**Poisson's ratio and density of crystals of space group P3m1**

We calculated the Poisson's ratio and density of 10 crystals of space group P3m1 with EAM. The calculations were run in LAMMPS 22 Jul 2025. The results are in the table. The mean atomic mass is fixed by the formula. The calculations do not change it.

| crystal | Poisson's ratio | mean atomic mass (u) | density (g/cm³) |
|---|---|---|---|
| Fe2Co5Ni3 | 0.340 | 58.24 | 8.7 |
| Ti2AlCu | 0.348 | 46.57 | 4.7 |
| FeCoPd | 0.356 | 73.73 | 9.6 |
| Co11Pd3 | 0.356 | 69.11 | 9.5 |
| CoNiPt | 0.360 | 104.24 | 14.2 |
| Fe2CoNi | 0.362 | 57.33 | 8.4 |
| AlCuAg2 | 0.364 | 76.57 | 8.0 |
| Fe2Co5Pt3 | 0.367 | 99.16 | 13.1 |
| AlCu7Ag8 | 0.368 | 83.42 | 9.2 |
| CoNiPt2 | 0.371 | 126.95 | 16.3 |

There is a trend in the table. Crystals with a higher Poisson's ratio tend to have a higher mean atomic mass. Fe2CoNi does not fit the trend when compared with FeCoPd. It has the higher Poisson's ratio of the two (0.362 and 0.356). However, its mean atomic mass is lower (57.33 u and 73.73 u). In the table, the Poisson's ratio ranges from 0.340 for Fe2Co5Ni3 to 0.371 for CoNiPt2. So CoNiPt2 has the highest Poisson's ratio and Fe2Co5Ni3 the lowest Poisson's ratio.